# Calculated band gaps for crystals of space group P-4m2

Here are 10 crystals of space group P-4m2. The columns show band gaps. These are calculated values. The method is revPBE, and the program is GPAW. The structures came from an earlier relaxation. That relaxation used PBE. The atomic mass values are not results of the calculations. They follow from the composition in the formula.

| crystal | band gap (eV) | mean atomic mass (u) |
|---|---|---|
| Zr3HfO8 | 3.97 | 48 |
| ZrHfO4 | 4.12 | 56 |
| Zr3HfS8 | 0.84 | 59 |
| HfTiS4 | 0.31 | 59 |
| Ga2AsP | 0.95 | 61 |
| Ga4BiAs3 | 0.00 | 89 |
| AlGa2InSb4 | 0.00 | 96 |
| Ti2Pt2SiGe | 0.87 | 98 |
| Ga2In4Sb3As3 | 0.00 | 99 |
| Ga4BiSb3 | 0.00 | 107 |

Group the crystals by whether they contain zirconium. The 3 that do average 2.98 eV in band gap. The others average 0.30 eV. The band gap tends to go against the mean atomic mass. Crystals whose mean atomic mass is higher mostly have a band gap that is smaller. Ti2Pt2SiGe and HfTiS4 break this trend. Ti2Pt2SiGe has the higher mean atomic mass of the two, 98 u against 59 u. Yet its band gap is larger: 0.87 eV against 0.31 eV.